Calculations with optB88-vdW in VASP provided the volume per atom and density of states near the Fermi level of 13 crystals that contain scandium, which are listed in the table below.

| crystal | volume per atom (Å³) | DOS within 0.2 eV of the Fermi level (states/eV per atom) |
|---|---|---|
| ScN (rock salt) | 11.427 | 0.02 |
| ScBi (rock salt) | 27.183 | 0.19 |
| Sc2GeTe4 (R3m) | 30.030 | 0.22 |
| ScGaP2 (R-3m) | 18.276 | 0.31 |
| ScAl3 (Cu3Au type) | 17.261 | 0.33 |
| ScAl (CsCl type) | 19.146 | 0.41 |
| ScGaAs2 (R-3m) | 20.509 | 0.47 |
| YScSb4 (Amm2) | 26.275 | 0.53 |
| ScGaSb2 (R-3m) | 25.446 | 0.66 |
| ScCu (CsCl type) | 17.016 | 0.69 |
| ScV2BrN2 (P-6m2) | 13.174 | 0.78 |
| ScAg (CsCl type) | 19.902 | 0.85 |
| ScCd (CsCl type) | 21.779 | 1.10 |

Here the density of states near the Fermi level varies without clear regard to the volume per atom. Along ScGaP2 0.31 states/eV per atom, ScGaAs2 0.47 states/eV per atom, ScGaSb2 0.66 states/eV per atom, where only one element changes down its group, the density of states near the Fermi level increases throughout. Among these crystals, ScCd has the highest density of states near the Fermi level, at 1.10 states/eV per atom, and ScN the lowest, at 0.02 states/eV per atom.